The following data cover 8 crystals of space group I4/mmm. Their density, maximum atomic spin moment, density of states near the Fermi level and Fermi velocity were calculated with PBEsol, using VASP 6.6.1.

```
crystal  density (g/cm³)  max. spin moment of an atom (μB)  DOS within 0.2 eV of the Fermi level (states/eV per atom)  mean Fermi velocity (×10⁵ m/s)
GdC2               7.189                             6.736                                                       0.34                            6.80
Fe2Si              7.439                             1.170                                                       0.74                            2.93
FeCo2              9.018                             2.475                                                       0.81                            3.66
Co3Ni              9.425                             1.640                                                       1.03                            3.05
Co2NiAg            9.861                             1.707                                                       1.31                            2.54
Ce3Hg             10.406                             0.353                                                       3.40                            1.56
Co2Pd             10.433                             1.724                                                       0.86                            3.77
Ni2Au             13.798                             0.481                                                       1.29                            2.49
```

There is a general tendency for a larger maximum atomic spin moment to be accompanied by a higher Fermi velocity. One departure from the tendency involves FeCo2 and Co2Pd. Although FeCo2 has the larger maximum atomic spin moment of the two, at 2.475 μB against 1.724 μB, its Fermi velocity of 3.66 ×10⁵ m/s is lower than the 3.77 ×10⁵ m/s of Co2Pd. The values of Fermi velocity span the interval between Ce3Hg, with 1.56 ×10⁵ m/s, and GdC2, with 6.80 ×10⁵ m/s.